**The elastic constant C44 and Poisson's ratio of crystals that contain ruthenium**

Here we compare 13 crystals that contain ruthenium by their elastic constant C44 and Poisson's ratio. The values are not measured but calculated, with MACE-MPA-0 in MACE 0.3.16.

| crystal | C44 (GPa) | Poisson's ratio |
|---|---|---|
| ZnPdRuPb (P4mm) | 29.8 | 0.386 |
| Co2NiRu (P-6m2) | 95.4 | 0.283 |
| MnCoRuSi (F-43m) | 127.2 | 0.289 |
| CoRu2Mo (P4/mmm) | 169.9 | 0.293 |
| NbCo2Ru (P4/mmm) | 131.7 | 0.331 |
| Ti2NbRu3 (P4/mmm) | 60.0 | 0.352 |
| Nb2CoRu (P4/mmm) | 48.7 | 0.398 |
| TiRu2Mo (P4/mmm) | 107.8 | 0.322 |
| AlRu (NiAs type) | 82.3 | 0.321 |
| NbRuMo (P3m1) | 71.8 | 0.380 |
| NiIrRu2 (P3m1) | 121.0 | 0.281 |
| CuRu (R-3m) | 75.1 | 0.336 |
| GaRu (CsCl type) | 85.4 | 0.301 |

Crystals with a higher Poisson's ratio mostly have a lower elastic constant C44. Not every pair fits, however. For NbCo2Ru and Co2NiRu the Poisson's ratio is 0.331 and 0.283, and the elastic constant C44 is 131.7 GPa and 95.4 GPa, so the higher Poisson's ratio here goes with the higher elastic constant C44. The mean elastic constant C44 is 114.6 GPa for the 5 crystals that contain cobalt and 79.2 GPa for the rest of the table.